**Table of formation energy and maximum zone-centre phonon frequency without LO shift for crystals of space group Cm**

For 13 crystals of space group Cm, the formation energy and maximum zone-centre phonon frequency without LO shift were calculated at the PET-OMAD-S level using UPET 0.3.1. The results are collected in the following table.

```
crystal	formation energy (eV/atom)	max. phonon at Γ, no LO shift (cm⁻¹)
Si3Ge5Sn2	0.056	441.6
In4Sb3P	-0.072	279.2
HfCu	-0.141	224.2
Ge3TeSeS	-0.194	223.8
Al3SbAs2	-0.299	360.5
TaW2Si3	-0.319	457.2
Al2GaIn2P5	-0.377	422.2
Y2AlIn3N6	-0.673	634.5
TaWCN	-0.702	673.0
TiTa4NbC6	-0.753	708.4
Y2AlBN4	-1.161	1125.2
YScGaN3	-1.298	656.3
Y2ScInN4	-1.388	584.6
```

The highest formation energy in the table belongs to Si3Ge5Sn2, with 0.056 eV/atom. The lowest belongs to Y2ScInN4, with −1.388 eV/atom. A higher maximum zone-centre phonon frequency without LO shift mostly goes with a lower formation energy in this table. Compare Si3Ge5Sn2 and Ge3TeSeS: the maximum zone-centre phonon frequency without LO shift is 441.6 cm⁻¹ for Si3Ge5Sn2 and 223.8 cm⁻¹ for Ge3TeSeS, so Si3Ge5Sn2 has the higher maximum zone-centre phonon frequency without LO shift. Its formation energy, however, is higher: 0.056 eV/atom against −0.194 eV/atom. The 4 crystals that contain yttrium have a mean formation energy of −1.130 eV/atom. The others have a mean of −0.311 eV/atom.